Using VASP with PBEsol, we computed the mean nearest-neighbour distance and net spin moment per atom for a set of 11 films with (001) faces that contain cobalt, listed in the table that follows.

```
crystal,crystal structure,film,mean nearest-neighbour distance (Å),net moment per atom (μB)
MnCoMoB4(001),–,"12 Å, Mn at the surface",1.94,0.14
FeCoMoB4(001),–,"12 Å, Fe at the surface",1.93,0.20
Al4FeCo(001),–,"13 Å, Fe at the surface",2.46,0.34
Co3AgPd(001),–,"8 Å, Ag at the surface",2.45,1.14
Co5Ni(001),P2/m,12.0 Å,2.41,1.48
Co4Ni(001),Immm,6.1 Å,2.36,1.49
Co(001),–,"10 Å, Co at the surface",2.41,1.68
MnCo3(001),–,"8 Å, Mn at the surface",2.43,1.88
FeCo(001),–,"8 Å, Fe at the surface",2.37,2.21
Fe2Co(001),Fmmm,17.8 Å,2.40,2.28
Fe3Co2(001),I4/mmm,14.1 Å,2.40,2.34
```

The net spin moment per atom does not follow the mean nearest-neighbour distance in any obvious way here. At the top of the range, the net spin moment per atom of Fe3Co2(001) is largest, at 2.34 μB. At the bottom sits MnCoMoB4(001), with 0.14 μB.